**Computed maximum atomic spin moment and density of states near the Fermi level of selected crystals of three elements**

For 8 crystals of three elements, the maximum atomic spin moment and density of states near the Fermi level given here were calculated with SCAN, using VASP 6.6.1. The crystal structures had been relaxed with PBE before these calculations. Unlike the other columns, the mean atomic mass comes from the formula alone and not from the calculations.

| crystal | mean atomic mass (u) | max. spin moment of an atom (μB) | DOS within 0.2 eV of the Fermi level (states/eV per atom) |
|---|---|---|---|
| FeNiB2 (I-4m2) | 34.04 | 1.6 | 0.447 |
| MnFe2Pd3 (P4/mmm) | 80.98 | 4.1 | 0.612 |
| TiVO4 (I-4m2) | 27.13 | 1.1 | 0.554 |
| Hf3MoSi4 (Pm) | 92.97 | 0.6 | 0.369 |
| Co2CuAg (P-6m2) | 72.32 | 2.0 | 0.495 |
| TaCrCo (P3m1) | 97.29 | 2.4 | 0.771 |
| NbVC2 (P-6m2) | 41.97 | 0.8 | 0.511 |
| Fe2Co3Ni3 (P-4m2) | 58.07 | 3.0 | 0.639 |

- At 4.1 μB, the maximum atomic spin moment of MnFe2Pd3 is the largest listed here. The smallest value, 0.6 μB, is that of Hf3MoSi4.
- In general, the density of states near the Fermi level tends to be higher where the maximum atomic spin moment is larger, though not in every case.
- FeNiB2 goes against this trend. Its maximum atomic spin moment is larger than that of NbVC2, 1.6 μB against 0.8 μB. Yet its density of states near the Fermi level is lower, 0.447 states/eV per atom against 0.511 states/eV per atom.
- Likewise, MnFe2Pd3 has a larger maximum atomic spin moment than TaCrCo (4.1 μB and 2.4 μB), and yet the density of states near the Fermi level of MnFe2Pd3, 0.612 states/eV per atom, is lower than that of TaCrCo, 0.771 states/eV per atom.